Calculations with PBE in the unnamed code give the densities shown here. The set holds 14 crystals of space group Cmcm that contain sulfur. The mean atomic mass is not a calculated result. It follows from the formula.

```
crystal  mean atomic mass (u)  density (g/cm³)
H6C2SO2                   8.6            1.257
Be2S                     16.7            1.836
S                        32.1            1.741
In2SiS5                  52.3            3.697
MoS2                     53.4            4.911
SbS2                     62.0            4.388
SbS                      76.9            5.377
Cd2S                     85.6            6.281
Hf3S5                    87.0            6.456
Sn2PbS3                  90.1            5.770
Sn3Se2S                  91.0            5.604
WS                      108.0            9.053
BiS                     120.5            7.685
BaAuS                   122.1            7.323
```

Look at mean atomic mass and density side by side. A higher mean atomic mass usually comes with a higher density. Not every crystal fits. Sn3Se2S has a higher mean atomic mass than Cd2S (91.0 u against 85.6 u), but a lower density (5.604 g/cm³ against 6.281 g/cm³). The volume per atom of Sn3Se2S is 26.97 Å³. For Cd2S it is 22.64 Å³. This difference is the reason Sn3Se2S is less dense, even with its heavier atoms. Density is mean atomic mass divided by volume per atom. Compare the two ends. WS shows the highest density, 9.053 g/cm³. H6C2SO2 shows the lowest density, 1.257 g/cm³.

Expect slightly too low densities here. PBE usually gives volumes a little larger than measured.